Using VASP with PBEsol, change in volume per atom and distance to the site's neighbours were computed for 9 point defects in crystals that contain aluminium, and these values make up the table below.

<table>
<tr><th>crystal</th><th>crystal structure</th><th>defect</th><th>change in volume (%)</th><th>mean distance to neighbours (Å)</th></tr>
<tr><td>Al2CuPt2</td><td>P3m1</td><td>Ru-doped, cell of 30 atoms</td><td>−0.30</td><td>2.614</td></tr>
<tr><td>AlGa3SbAs3</td><td>Amm2</td><td>Cd-doped, cell of 32 atoms</td><td>0.86</td><td>2.613</td></tr>
<tr><td>ScAl3O6</td><td>R3</td><td>Co-doped, cell of 40 atoms</td><td>−1.72</td><td>1.956</td></tr>
<tr><td>AlGa2InSbAs3</td><td>Cm</td><td>Cd-doped, cell of 32 atoms</td><td>−0.41</td><td>2.620</td></tr>
<tr><td>Al2CoNi3</td><td>P4mm</td><td>Ga-doped, cell of 24 atoms</td><td>0.09</td><td>2.432</td></tr>
<tr><td>Al4Ag</td><td>P-6m2</td><td>25% Pb</td><td>5.66</td><td>3.335</td></tr>
<tr><td>AlIn3S6</td><td>R3</td><td>Pb-doped, cell of 40 atoms</td><td>3.21</td><td>2.727</td></tr>
<tr><td>AlNi</td><td>CsCl type</td><td>12.5% Cr</td><td>1.17</td><td>2.498</td></tr>
<tr><td>AlAgSb4O12</td><td>P2/m</td><td>25% Sn</td><td>−1.86</td><td>2.069</td></tr>
</table>

If the rows are compared pairwise, the one with the larger change in volume per atom usually also has the larger distance to the site's neighbours. Compare AlNi with 12.5% Cr with Cd-doped AlGa2InSbAs3. With 1.17 % against −0.41 %, AlNi with 12.5% Cr has the larger change in volume per atom, and still its distance to the site's neighbours is smaller: 2.498 Å against 2.620 Å.